The maximum atomic spin moment, effective electron mass, band gap and mean nearest-neighbour distance given here for 7 crystals of space group R-3 are calculated values (PBEsol, VASP). PBEsol typically underestimates band gaps relative to measurement.

```
crystal    max. spin moment of an atom (μB)  electron mass (mₑ)  band gap (eV)  mean nearest-neighbour distance (Å)
MgMnO3                                2.650               4.544           1.84                                1.908
La2MnCdO6                             2.690               1.810           1.83                                2.025
MnCdC2O6                              4.481               0.794           1.72                                1.483
MnZnO3                                2.635               2.435           1.47                                1.902
BaNi2N2O8                             1.451               6.591           1.17                                1.588
MnNiO3                                2.449               2.778           0.72                                1.876
La2CrFeO6                             3.758               1.317           0.34                                2.032
```

For most pairs of crystals in the table, the one with the larger effective electron mass has the smaller maximum atomic spin moment. MgMnO3 and MnZnO3 do not follow this trend. MgMnO3 has the larger effective electron mass (4.544 mₑ against 2.435 mₑ), but its maximum atomic spin moment is larger (2.650 μB against 2.635 μB). BaNi2N2O8 has the largest effective electron mass of all entries, 6.591 mₑ, while MnCdC2O6 has the smallest effective electron mass, 0.794 mₑ.